## Mean nearest-neighbour distance, work function, surface energy and density of states near the Fermi level of films that contain nitrogen

PBEsol calculations in the unnamed code give the mean nearest-neighbour distance, work function, surface energy and density of states near the Fermi level of the 7 films that contain nitrogen listed here.

| crystal | crystal structure | film | mean nearest-neighbour distance (Å) | work function (eV) | surface energy (J/m²) | DOS within 0.2 eV of the Fermi level (states/eV per atom) |
|---|---|---|---|---|---|---|
| HfN(10-10) | NiAs type | 13.5 Å | 2.220 | 3.8 | 2.402 | 0.339 |
| ThN(001) | rock salt | 7.7 Å | 2.498 | 2.2 | 1.364 | 0.382 |
| Hf2TiN3(100) | P2_1/m | 10.8 Å | 2.101 | 4.0 | 2.861 | 0.403 |
| Hf2NbVN4(010) | Cm | 7.8 Å | 2.053 | 3.7 | 2.764 | 0.474 |
| Ta2CN(110) | Cmc2_1 | 12.4 Å | 2.162 | 3.1 | 3.083 | 0.487 |
| HfTiNbN3(11-20) | P3m1 | 7.7 Å | 2.057 | 3.4 | 2.798 | 0.501 |
| VMoN2(11-20) | P-6m2 | 7.0 Å | 2.014 | 4.4 | 2.930 | 0.550 |

Density of states near the Fermi level and surface energy tend to rise together, with a higher density of states near the Fermi level mostly paired with a higher surface energy. Exceptions exist. For ThN(001), the density of states near the Fermi level is 0.382 states/eV per atom and the surface energy 1.364 J/m², for HfN(10-10) they are 0.339 states/eV per atom and 2.402 J/m², so the density of states near the Fermi level of ThN(001) is higher while its surface energy is lower. Of all entries, Ta2CN(110) has the highest surface energy (3.083 J/m²) and ThN(001) the lowest (1.364 J/m²).